For 6 crystals that contain cadmium we have calculated the Debye temperature and band gap with PBE, and the runs were done in Quantum ESPRESSO. The results are tabulated below.

```
crystal,elastic Debye temperature (K),band gap (eV)
TiCd2SnO6 (R3),371.42,2.064
MgIn4CdO8 (F-43m),394.29,1.352
Cd4SiSnO8 (F-43m),333.46,0.473
LiCd3 (Cu3Au type),167.32,0.000
ZrCd3 (Cu3Au type),234.73,0.000
CdO (rock salt),332.86,0.000
```

On the whole, crystals with a higher Debye temperature also have a larger band gap. The tendency is not without exceptions. MgIn4CdO8 goes against this: its Debye temperature is higher than that of TiCd2SnO6 (394.29 K against 371.42 K), yet its band gap is smaller (1.352 eV against 2.064 eV).

Measured band gaps are usually larger than those obtained with PBE.